Listed here are 10 point defects in crystals that contain selenium with their substitution energy and gap between filled and empty levels, each obtained from a PBE+D3(BJ) calculation in CP2K.

| crystal | crystal structure | defect | substitution energy (eV) | gap between filled and empty levels (eV) |
|---|---|---|---|---|
| MgHgSe2 | P-4m2 | S-doped, cell of 32 atoms | −0.343 | 0.57 |
| Sb2TeSeS | R3m | Si-doped, cell of 35 atoms | 0.175 | 0.11 |
| Se | P3_121 | S-doped, cell of 27 atoms | −0.006 | 0.44 |
| In4Se3S | P3m1 | Ga-doped, cell of 32 atoms | −0.096 | 0.35 |
| BiSb3Te3Se3 | R3m | P-doped, cell of 30 atoms | 1.155 | 0.00 |
| Zn6SeS5 | P3m1 | Al-doped, cell of 36 atoms | 1.034 | 0.00 |
| GaIn3Se4 | P3m1 | Sb-doped, cell of 32 atoms | 1.985 | 0.00 |
| Ga4SeS3 | Cm | Hg-doped, cell of 32 atoms | 1.672 | 0.00 |
| Cd2TeSe | P3m1 | S-doped, cell of 36 atoms | −0.179 | 0.18 |
| In4TeSeS2 | P3m1 | Bi-doped, cell of 32 atoms | 1.959 | 0.00 |

Crystals with a larger gap between filled and empty levels mostly have a lower substitution energy, though not in every case. The trend does not hold for S-doped Se and S-doped Cd2TeSe. Although S-doped Se has the larger gap between filled and empty levels (0.44 eV against 0.18 eV), its substitution energy is higher: −0.006 eV against −0.179 eV.

Here the defects carry no charge, and the energies assume exchange of atoms with the pure elements.